### Calculated substitution energy and density of states near the Fermi level for point defects in crystals that contain tantalum

Listed here are 11 point defects in crystals that contain tantalum, each with its substitution energy and density of states near the Fermi level as calculated in VASP at the r2SCAN level.

<table>
<tr><th>crystal</th><th>crystal structure</th><th>defect</th><th>substitution energy (eV)</th><th>DOS within 0.4 eV of the Fermi level (states/eV per atom)</th></tr>
<tr><td>TiTaRu2</td><td>P4/mmm</td><td>Zr-doped, cell of 32 atoms</td><td>0.5</td><td>1.0</td></tr>
<tr><td>TaWO4</td><td>Cmmm</td><td>N-doped, cell of 24 atoms</td><td>2.5</td><td>0.4</td></tr>
<tr><td>TaNb3Al12</td><td>P2/m</td><td>Ni-doped, cell of 32 atoms</td><td>1.1</td><td>0.3</td></tr>
<tr><td>Zr2Ta5C7</td><td>R-3m</td><td>P-doped, cell of 42 atoms</td><td>1.5</td><td>0.3</td></tr>
<tr><td>TiTaSi4</td><td>F222</td><td>Ge-doped, cell of 36 atoms</td><td>0.4</td><td>0.3</td></tr>
<tr><td>TaNbAsP</td><td>Imm2</td><td>Si-doped, cell of 36 atoms</td><td>1.0</td><td>0.2</td></tr>
<tr><td>Ta2NbN3</td><td>Amm2</td><td>C-doped, cell of 30 atoms</td><td>1.8</td><td>0.2</td></tr>
<tr><td>TaAl3</td><td>I4/mmm</td><td>Nb-doped, cell of 36 atoms</td><td>-0.5</td><td>0.2</td></tr>
<tr><td>TaNb3N4</td><td>Cm</td><td>O-doped, cell of 24 atoms</td><td>-1.0</td><td>0.1</td></tr>
<tr><td>Ta2Nb3N5</td><td>P-6m2</td><td>Mo-doped, cell of 40 atoms</td><td>1.4</td><td>0.1</td></tr>
<tr><td>Ta4NbN5</td><td>P-6m2</td><td>Mo-doped, cell of 40 atoms</td><td>1.7</td><td>0.1</td></tr>
</table>

Knowing the substitution energy of a crystal here does not tell you much about its density of states near the Fermi level, since the two are not related in any obvious way. The substitution energy ranges from -1.0 eV for O-doped TaNb3N4 up to 2.5 eV for N-doped TaWO4.